Minimum direct gaps across crystals of space group Fm-3m

We calculate the minimum direct gaps of 12 crystals of space group Fm-3m with PBEsol in FLEUR and collect the values in the table below. All structures were relaxed with r2SCAN before these calculations. Unlike the other columns, the mean atomic mass follows directly from the formula.

```
crystal    mean atomic mass (u)  minimum direct gap (eV)
LaI3                     129.90                      1.3
Rb2SnBr6                  85.45                      1.2
K3Bi                      81.57                      0.2
K2AgSbBr6                 78.72                      1.9
LiHf2BiO6                 66.89                      1.0
Ba2SiGeO6                 47.14                      0.2
Cs2SiF6                   45.32                      7.2
In2SiF6                   41.30                      3.7
TiSnF6                    35.07                      2.6
Na3InF6                   29.78                      4.9
K2NaAlF6                  24.22                      7.2
Li2PtH6                   23.89                      4.4
```

The mean atomic mass and the minimum direct gap largely move in opposite directions. LaI3 and Ba2SiGeO6 go against this tendency: LaI3 has the higher mean atomic mass (129.90 u against 47.14 u), yet its minimum direct gap is larger (1.3 eV against 0.2 eV). The 5 crystals that contain fluorine have a mean minimum direct gap of 5.1 eV, the others one of 1.5 eV. These results say nothing about whether every crystal here can actually be made. Some are known only from calculations.